Longitudinal speed of sound, volume per atom and minimum optical phonon frequency for a set of crystals that contain lead

Listed below are 14 crystals that contain lead together with their longitudinal speed of sound, volume per atom and minimum optical phonon frequency, as calculated in SevenNet at the SevenNet-l3i5 level.

<table>
<tr><th>crystal</th><th>longitudinal speed of sound (km/s)</th><th>volume per atom (Å³)</th><th>min. optical phonon at Γ (cm⁻¹)</th></tr>
<tr><td>La2HfPbO6 (R-3)</td><td>4.436</td><td>16.7</td><td>68.1</td></tr>
<tr><td>Si4PbC5 (I-4)</td><td>7.804</td><td>11.7</td><td>162.1</td></tr>
<tr><td>Ge9Pb (Imm2)</td><td>3.834</td><td>25.4</td><td>37.3</td></tr>
<tr><td>ZrHfPb2O6 (Cm)</td><td>4.675</td><td>15.0</td><td>31.9</td></tr>
<tr><td>TiVPb2O6 (P4/mmm)</td><td>5.590</td><td>12.4</td><td>−189.8</td></tr>
<tr><td>Sc2SnPbO6 (R-3)</td><td>5.651</td><td>14.6</td><td>48.3</td></tr>
<tr><td>Cd4PbSe5 (C2/m)</td><td>3.646</td><td>24.9</td><td>35.8</td></tr>
<tr><td>CdPb5Se2S4 (C2/m)</td><td>3.154</td><td>27.0</td><td>−25.9</td></tr>
<tr><td>Na2PbO2 (I4/mmm)</td><td>3.075</td><td>16.3</td><td>−101.3</td></tr>
<tr><td>CaTi2PbO6 (Pmm2)</td><td>4.571</td><td>13.6</td><td>69.7</td></tr>
<tr><td>GeSnPb2 (P3m1)</td><td>2.626</td><td>35.0</td><td>16.1</td></tr>
<tr><td>Si11Pb (P3m1)</td><td>5.936</td><td>22.2</td><td>36.8</td></tr>
<tr><td>Si2Ge2PbC (Imm2)</td><td>4.033</td><td>20.5</td><td>70.8</td></tr>
<tr><td>SrAl2PbO6 (P4/mmm)</td><td>5.995</td><td>11.2</td><td>−87.4</td></tr>
</table>

There is a tendency, rather than a strict rule, for a larger volume per atom to accompany a lower longitudinal speed of sound. The trend does not hold for Si11Pb and CaTi2PbO6. Although the volume per atom of Si11Pb is larger (22.2 Å³ against 13.6 Å³), its longitudinal speed of sound of 5.936 km/s is higher than the 4.571 km/s of CaTi2PbO6. The longitudinal speed of sound ranges from 2.626 km/s for GeSnPb2 up to 7.804 km/s for Si4PbC5. Of the crystals in the table, 3 contain silicon. Their longitudinal speed of sound averages 5.924 km/s, against 4.296 km/s for the others. A word on the signs in the table: any negative frequency should be read as imaginary, which tells us the structure is unstable in this form.